I calculated the volume per atom and density of 8 crystals that contain nitrogen with PET-OMAD-S, using UPET, and collected the results in the following table.

| crystal | volume per atom (Å³) | density (g/cm³) |
|---|---|---|
| YAlGa2N4 (Pm) | 12.61 | 5.12 |
| RuMo7N8 (P-3m1) | 9.79 | 9.38 |
| Al4Ga3InN8 (Cm) | 11.40 | 4.95 |
| Al2GaPN2 (P2_1) | 13.30 | 3.80 |
| HfV2N3 (P-3m1) | 9.50 | 9.39 |
| AlGa2SbN4 (Pm) | 12.44 | 5.75 |
| Sc3AlN4 (Pm) | 12.37 | 3.66 |
| Sc5InN6 (P-3m1) | 11.38 | 5.15 |

Crystals with a higher density tended to have a smaller volume per atom. An exception to this was YAlGa2N4: its density (5.12 g/cm³) was higher than that of Sc3AlN4 (3.66 g/cm³), but its volume per atom (12.61 Å³) was larger than that of Sc3AlN4 (12.37 Å³). The mean atomic mass explained why YAlGa2N4 was denser than Sc3AlN4 despite taking up more volume per atom: it was 38.9 u for YAlGa2N4 against 27.2 u for Sc3AlN4. AlGa2SbN4 and Al4Ga3InN8 likewise went against the tendency. In our results AlGa2SbN4 showed the higher density (5.75 g/cm³ versus 4.95 g/cm³) together with a larger volume per atom (12.44 Å³ versus 11.40 Å³). AlGa2SbN4 was the denser of the two despite its larger volume per atom. This was because its mean atomic mass, 43.0 u, was higher than that of Al4Ga3InN8, 34.0 u.